Computed formation energy and mean nearest-neighbour distance for a set of crystals that contain calcium

I calculated the formation energy and mean nearest-neighbour distance of 19 crystals that contain calcium with SevenNet-0, using SevenNet, and the values are collected below. I list the mean atomic mass for reference. It comes from the formula, not from the calculations.

| crystal | mean atomic mass (u) | formation energy (eV/atom) | mean nearest-neighbour distance (Å) |
|---|---|---|---|
| Ba2Ca2Li3MgZn4 (Pm) | 55 | −0.1458 | 3.014 |
| CaSn3 (Cu3Au type) | 99 | −0.4005 | 3.383 |
| CaHgAs (P6_3/mmc) | 105 | −0.5575 | 2.956 |
| Ca3In2Sb4 (Pnnm) | 93 | −0.6889 | 2.990 |
| Ca3GeN (Pm-3m) | 41 | −0.7891 | 2.616 |
| Ca3SnS (Pm-3m) | 54 | −1.1428 | 2.867 |
| CaAs2H4O8 (P-1) | 21 | −1.4880 | 1.365 |
| Ca2Eu2As2O (Cmm2) | 79 | −1.7051 | 2.630 |
| NaCaO2 (P4/mmm) | 24 | −1.8709 | 2.389 |
| CaSc2CO2 (I4/mmm) | 29 | −2.0707 | 2.239 |
| Ca2ZrRuO6 (I4/m) | 37 | −2.4930 | 2.103 |
| Ca2HfSnO6 (Amm2) | 47 | −2.7420 | 2.118 |
| CaMgO2 (R-3m) | 24 | −2.7737 | 2.251 |
| SrCaTa2O6 (I-42m) | 59 | −2.8538 | 2.150 |
| Ca2SiO4 (I4/mmm) | 25 | −2.9281 | 1.951 |
| Ca6TiO8 (Fm-3m) | 28 | −3.0390 | 2.216 |
| Ca2ZrTiO6 (Fm-3m) | 32 | −3.1023 | 2.139 |
| Sr2CaTi2O7 (I4mm) | 35 | −3.1307 | 2.095 |
| Ca2ZnF6 (Immm) | 29 | −3.3029 | 2.260 |

Broadly, the formation energy rises with the mean nearest-neighbour distance across the table, though not in every case. Compared with CaAs2H4O8, Ca2ZnF6 has a larger mean nearest-neighbour distance (2.260 Å against 1.365 Å) and still a formation energy that is lower (−3.3029 eV/atom against −1.4880 eV/atom). At the top of the range in formation energy is Ba2Ca2Li3MgZn4 with −0.1458 eV/atom, at the bottom Ca2ZnF6 with −3.3029 eV/atom.